Crystals of space group P-42_1m that contain tellurium: band gap and lattice parameter a from calculation

For 8 crystals of space group P-42_1m that contain tellurium, the band gap and lattice parameter a were computed with PBEsol in GPAW 26.7.0, and the results appear in the table. Unlike the other columns, the mean atomic mass required no calculation beyond the formula.

| crystal | band gap (eV) | mean atomic mass (u) | a (Å) |
|---|---|---|---|
| BaTeS2 | 1.2 | 82.26 | 7.23 |
| YAgTe2 | 0.8 | 112.99 | 6.90 |
| BaTe3 | 0.7 | 130.03 | 7.89 |
| MgTe3 | 0.4 | 101.78 | 7.76 |
| BeTe3 | 0.3 | 97.95 | 7.16 |
| NaLiGa2Te4 | 0.0 | 84.97 | 6.67 |
| LiSbTe2 | 0.0 | 95.97 | 7.35 |
| BaTe2S | 0.0 | 106.15 | 7.48 |

No clear link between the mean atomic mass and the band gap emerged from these values.